**Calculated mean nearest-neighbour distance and elastic constant C12 of crystals that contain oxygen**

Listed: 10 crystals that contain oxygen, with their mean nearest-neighbour distance and elastic constant C12 from MACE-MPA-0 calculations in MACE.

\begin{tabular}{lrrr}
\hline
crystal & structure & mean nearest-neighbour distance (Å) & C12 (GPa) \\
\hline
Pt2SeO & P4/mmm & 2.4727 & 155.28 \\
NbPbO3 & cubic perovskite & 2.2288 & 128.99 \\
TiIn3O6 & R3 & 2.0759 & 123.49 \\
YScAl2O6 & P4/mmm & 1.9798 & 120.52 \\
BaYAg2O5 & P4/mmm & 2.2387 & 105.05 \\
TlBO3 & R-3c & 1.5692 & 99.53 \\
Li2Mn3CdO8 & R-3m & 1.9390 & 83.35 \\
Sr3Zr2SnO9 & P4/mmm & 2.2450 & 72.88 \\
Sc6In2O & Fm-3m & 2.4398 & 51.82 \\
K2Na2Br2O & I4/mmm & 2.5119 & 5.20 \\
\hline
\end{tabular}

Sorting by elastic constant C12 gives no clear order in the mean nearest-neighbour distance. Range of the elastic constant C12: from 5.20 GPa for K2Na2Br2O to 155.28 GPa for Pt2SeO.